For 11 bismuth-doped crystals, substitution energy, distance to the site's neighbours and change in volume per atom were computed at the PET-OMat-S level using UPET 0.3.1 and are summarized in the table.

```
crystal     crystal structure                      defect  substitution energy (eV)  mean distance to neighbours (Å)  change in volume (%)
ZrTiO4                   P2/c  Bi-doped, cell of 24 atoms                      7.56                            2.418                  5.05
NbN                   WC type  Bi-doped, cell of 36 atoms                      6.21                            2.443                  2.41
Hf3N4                   Fd-3m  Bi-doped, cell of 28 atoms                      6.06                            2.245                  2.35
Si5C3                      Pm  Bi-doped, cell of 32 atoms                      4.06                            2.261                  2.50
W                         bcc  Bi-doped, cell of 32 atoms                      3.95                            2.849                  1.27
MgSe                rock salt  Bi-doped, cell of 54 atoms                      3.66                            2.854                  1.97
ScTe                NiAs type  Bi-doped, cell of 36 atoms                      3.41                            3.159                  1.96
AlGaCu2Se4                I-4  Bi-doped, cell of 32 atoms                      2.19                            2.655                  2.19
CdSnO3                    R32  Bi-doped, cell of 30 atoms                      2.00                            2.283                  2.08
Si2Ge5Sn                 P3m1  Bi-doped, cell of 32 atoms                      0.82                            2.709                  1.12
ZrRuO4                   Cmmm  Bi-doped, cell of 24 atoms                     −0.32                            2.238                  5.15
```

Bi-doped ZrRuO4 has the largest change in volume per atom in the table (5.15 %), and Bi-doped Si2Ge5Sn has the smallest change in volume per atom (1.12 %). Crystals with a larger distance to the site's neighbours tend to have a smaller change in volume per atom. Bi-doped ZrTiO4 deviates from this trend: its distance to the site's neighbours (2.418 Å) exceeds that of Bi-doped Hf3N4 (2.245 Å), yet its change in volume per atom (5.05 %) is larger than that of Bi-doped Hf3N4 (2.35 %). For the subset of 3 crystals that contain oxygen, the mean change in volume per atom is 4.09 %. For the remaining crystals it is 1.97 %. The defect energies refer to neutral defects, with atoms exchanged with the pure elements.